**Volume per atom, elastic constant C12 and formation energy across crystals of space group P3m1 that contain nitrogen**

Below are volume per atom, elastic constant C12 and formation energy of 11 crystals of space group P3m1 that contain nitrogen, calculated with PET-OMat-S using UPET 0.3.1. The mean atomic mass needs no calculation, just the formula.

```
crystal      mean atomic mass (u)  volume per atom (Å³)  C12 (GPa)  formation energy (eV/atom)
Ga3P2N                         48                  17.7       52.2                       −0.24
HfWN2                          98                  13.5      162.2                       −0.62
TiNbV2N4                       37                  11.2      247.0                       −1.17
Sc2AsN                         45                  20.3       71.4                       −1.09
Y2ScAlIn4N8                    51                  15.8       90.5                       −0.69
In4B4As3PN4                    51                  15.0       62.4                       −0.09
HfTa2CrN4                      81                  13.0      167.8                       −0.83
Al6PN5                         22                  11.9       81.8                       −1.17
ZrNbCN                         53                  11.8      140.8                       −1.05
ZrCdSbN                        85                  24.9       24.8                       −0.05
Al2B2SbN3                      30                  11.4     2493.6                       −0.39
```

A larger volume per atom usually goes with a lower elastic constant C12. HfWN2 breaks the pattern relative to Al6PN5, with a larger volume per atom (13.5 Å³ vs 11.9 Å³) but a higher elastic constant C12 (162.2 GPa vs 81.8 GPa).